# Calculated band gaps of crystals of three elements

For 19 crystals of three elements, the table reports band gaps as obtained from calculations with LDA. These calculations were carried out in PySCF 2.15.1. Before these calculations, all structures had been relaxed with PBEsol. The mean atomic mass is not a calculated result. It follows directly from the chemical formula.

| crystal | structure | band gap (eV) | mean atomic mass (u) |
|---|---|---|---|
| ZrMn6Sn6 | P6/mmm | 0.000 | 87 |
| CaAg2Pt3 | Cmmm | 0.000 | 140 |
| SnPbSe2 | P4/mmm | 0.000 | 121 |
| CsSnI3 | cubic perovskite | 0.000 | 126 |
| Mn3AlC | Pm-3m | 0.000 | 41 |
| PtIrSi2 | P4/mmm | 0.000 | 111 |
| La3InN | Pm-3m | 0.000 | 109 |
| SmRuSi | P4/nmm | 0.000 | 93 |
| Si2Ge3Sn | Imm2 | 0.314 | 65 |
| BaLiBi | P6_3/mmc | 0.383 | 118 |
| Ba2NCl | R-3m | 1.045 | 81 |
| LaSeF | P6_3/mmc | 1.567 | 79 |
| Ca2HN | P-3m1 | 1.628 | 24 |
| Cs3Sb2Br9 | P-3m1 | 1.765 | 97 |
| AlInO3 | R3c | 2.342 | 38 |
| Mg2SeS | P3m1 | 2.448 | 40 |
| CaHfO3 | cubic perovskite | 3.469 | 53 |
| AlGaO3 | R3c | 3.781 | 29 |
| SrHfO3 | R-3c | 4.202 | 63 |

Averaged over the 4 crystals that contain oxygen, the band gap is 3.449 eV. For the rest of the table the mean is 0.610 eV. The data show a tendency for the mean atomic mass and the band gap to move in opposite directions. A crystal with a higher mean atomic mass mostly has a smaller band gap. One exception concerns Cs3Sb2Br9 and Mn3AlC. Of the two, Cs3Sb2Br9 has the higher mean atomic mass, at 97 u compared with 41 u. Its band gap of 1.765 eV is nevertheless larger than the 0.000 eV found for Mn3AlC.